The table below lists the Debye temperature and Young's modulus of 8 crystals that contain zirconium, calculated with PET-OMAD-S in UPET.

| crystal | structure | elastic Debye temperature (K) | Young's modulus (GPa) |
|---|---|---|---|
| Zr2Hf3N5 | R-3m | 528.24 | 371.4 |
| ZrHfN2 | P-6m2 | 545.27 | 369.8 |
| ZrHf3Ta2N6 | C2 | 490.49 | 370.3 |
| Zr3TiO8 | C222 | 396.80 | 101.8 |
| ZrHfNb2N4 | P-6m2 | 563.41 | 352.3 |
| Zr3Hf | Imm2 | 238.70 | 90.9 |
| ZrS2 | Pca2_1 | 372.68 | 104.9 |
| ZrHfIn2 | P2_1/m | 263.26 | 120.4 |

The highest Young's modulus in the table belongs to Zr2Hf3N5 (371.4 GPa), the lowest to Zr3Hf (90.9 GPa). For most pairs of crystals, the one with the higher Debye temperature also has the higher Young's modulus. The comparison of Zr3TiO8 with ZrHfIn2 departs from the trend: the Debye temperature is 396.80 K for Zr3TiO8 and 263.26 K for ZrHfIn2, but the Young's modulus is 101.8 GPa and 120.4 GPa, so Zr3TiO8 has the lower value. The 4 crystals that contain nitrogen have a mean Young's modulus of 365.9 GPa, while the others average 104.5 GPa.